# Band gaps for a set of crystals of space group Cm that contain sulfur

We consider here 9 crystals of space group Cm that contain sulfur, whose band gaps were computed with LDA in GPAW and are listed in the table that follows. The calculations start from structures that had been relaxed with PBE+D3(BJ). The mean atomic mass requires no calculation, being determined by the composition. These results do not show that all of the crystals can be made. Some of them have so far been described only on paper.

| crystal | mean atomic mass (u) | band gap (eV) |
|---|---|---|
| W2MoSe3S3 | 88.52 | 0.759 |
| PtSn2Se4S2 | 90.28 | 0.152 |
| In6Se5S | 92.99 | 0.196 |
| Al6Se5S | 49.07 | 1.099 |
| Sn3SeS5 | 66.16 | 0.865 |
| Ga4Te2SeS | 80.64 | 0.430 |
| TaBiSe2S2 | 102.00 | 0.000 |
| Ga6Se5S | 70.44 | 0.702 |
| Mo4Se7S | 80.72 | 0.648 |

- The extremes of band gap are found in Al6Se5S (1.099 eV) and TaBiSe2S2 (0.000 eV).
- There is a general tendency for the mean atomic mass to be lower in those crystals whose band gap is larger.
- Compare W2MoSe3S3 with Ga4Te2SeS: the band gap is larger for W2MoSe3S3 (0.759 eV, against 0.430 eV), whereas the mean atomic mass is higher (88.52 u, against 80.64 u).
- In the series Al6Se5S 1.099 eV, Ga6Se5S 0.702 eV, In6Se5S 0.196 eV, only one element changes, moving down a group of the periodic table, and the band gap falls at each step.